Computed mean nearest-neighbour distances in crystals of space group Imm2 that contain arsenic

Below are 12 crystals of space group Imm2 that contain arsenic. Their mean nearest-neighbour distances come from PET-OMAD-S+D3(BJ) calculations run in UPET. The mean atomic mass needs no calculation of the crystal. It is fixed by the chemical formula.

| crystal | mean atomic mass (u) | mean nearest-neighbour distance (Å) |
|---|---|---|
| Ga5As2P3 | 59.1 | 2.347 |
| Al5As2P3 | 37.8 | 2.364 |
| Al2GaAs3 | 58.1 | 2.432 |
| Al3In2As4P | 64.1 | 2.451 |
| Al2GaSb2As | 73.7 | 2.504 |
| Ga2InSbAs2 | 87.6 | 2.505 |
| Al2InSbAs2 | 73.4 | 2.509 |
| Al2In5As6P | 79.2 | 2.532 |
| In5As2P3 | 81.7 | 2.537 |
| In3As2P | 87.5 | 2.552 |
| AlIn2SbAs2 | 88.0 | 2.569 |
| AlIn2Sb2As | 95.8 | 2.581 |

The largest mean nearest-neighbour distance in the set belongs to AlIn2Sb2As at 2.581 Å, the smallest to Ga5As2P3 at 2.347 Å. As a tendency, the crystals with the higher mean atomic masses are also those with the larger mean nearest-neighbour distances, with some exceptions.

Ga2InSbAs2 and Al2In5As6P go the other way. Although the mean atomic mass of Ga2InSbAs2 is higher (87.6 u versus 79.2 u), its mean nearest-neighbour distance of 2.505 Å is smaller than the 2.532 Å found for Al2In5As6P. Replacing one element by the next heavier one of its group changes the mean nearest-neighbour distance in both directions: Al5As2P3 2.364 Å, Ga5As2P3 2.347 Å, In5As2P3 2.537 Å.